**Outward shift of the neighbours and maximum shift of a host atom for a set of point defects in crystals that contain nitrogen**

The table lists the outward shift of the neighbours and maximum shift of a host atom of 9 point defects in crystals that contain nitrogen, calculated with PBEsol in VASP.

| crystal | crystal structure | defect | mean outward shift of neighbours (Å) | max. shift of a host atom (Å) |
|---|---|---|---|---|
| TiN | rock salt | Ti vacancy, cell of 31 atoms | 0.035 | 0.1 |
| Ta5NbN6 | Pmm2 | Nb-on-Ta antisite (site 1 of 3), cell of 24 atoms | 0.008 | 0.0 |
| YInN2 | P4/mmm | Y vacancy, cell of 31 atoms | 0.114 | 0.1 |
| Si2GeSn3N8 | Imm2 | Si vacancy, cell of 27 atoms | 0.482 | 0.8 |
| Ge3Sn3N8 | R-3m | Sn-on-Ge antisite, cell of 28 atoms | 0.099 | 0.1 |
| AlGaInN3 | P3m1 | Al vacancy (site 1 of 2), cell of 35 atoms | 0.364 | 0.4 |
| BN | wurtzite | B vacancy, cell of 35 atoms | 0.147 | 0.1 |
| HfTiN | Cmmm | Ti-on-Hf antisite, cell of 24 atoms | -0.053 | 0.1 |
| GaAlN2 | Cm | N vacancy (site 1 of 6), cell of 35 atoms | -0.085 | 0.1 |

Of all crystals listed, the Si vacancy in Si2GeSn3N8 has the largest outward shift of the neighbours (0.482 Å), while the N vacancy in GaAlN2 has the smallest outward shift of the neighbours (-0.085 Å). Crystals with a larger maximum shift of a host atom tend to have a larger outward shift of the neighbours as well. The tendency does not hold for the N vacancy in GaAlN2 and the Nb-on-Ta antisite in Ta5NbN6. Although the N vacancy in GaAlN2 has a larger maximum shift of a host atom, 0.1 Å compared with 0.0 Å, its outward shift of the neighbours of -0.085 Å is smaller than the 0.008 Å of the Nb-on-Ta antisite in Ta5NbN6.